The table lists densities of states near the Fermi level for 14 crystals of space group Amm2 that contain silicon, calculated with r2SCAN in the unnamed plane-wave code. Prior to these runs, each structure was relaxed with PBEsol. Only the mean atomic mass is not a calculated quantity, as it is set by the formula.

| crystal | DOS within 0.2 eV of the Fermi level (states/eV per atom) | mean atomic mass (u) |
|---|---|---|
| TiTaSi4 | 0.39 | 57 |
| NiPt5SiGe3 | 0.39 | 128 |
| SiGe3SnPb2C | 0.11 | 99 |
| NiPdSi | 0.24 | 64 |
| Co2Pd4Si3 | 0.41 | 70 |
| Ni3PtSi4 | 0.25 | 60 |
| MoSiO5 | 0.16 | 29 |
| ZrTiSi4 | 0.21 | 42 |
| Ti3PtSi4 | 0.56 | 56 |
| Fe3NiSi2 | 0.43 | 47 |
| Au2SiSbP | 0.36 | 115 |
| Pd3PtSi4 | 0.19 | 78 |
| Co3PtSi4 | 0.30 | 61 |
| Ni2Pd3PtSi3 | 0.21 | 80 |

Of all entries, Ti3PtSi4 has the highest density of states near the Fermi level, at 0.56 states/eV per atom, and SiGe3SnPb2C the lowest, at 0.11 states/eV per atom. No clear link between the mean atomic mass and the density of states near the Fermi level appears here. Mean density of states near the Fermi level: 0.39 states/eV per atom for the 3 crystals that contain titanium, 0.28 states/eV per atom for the others.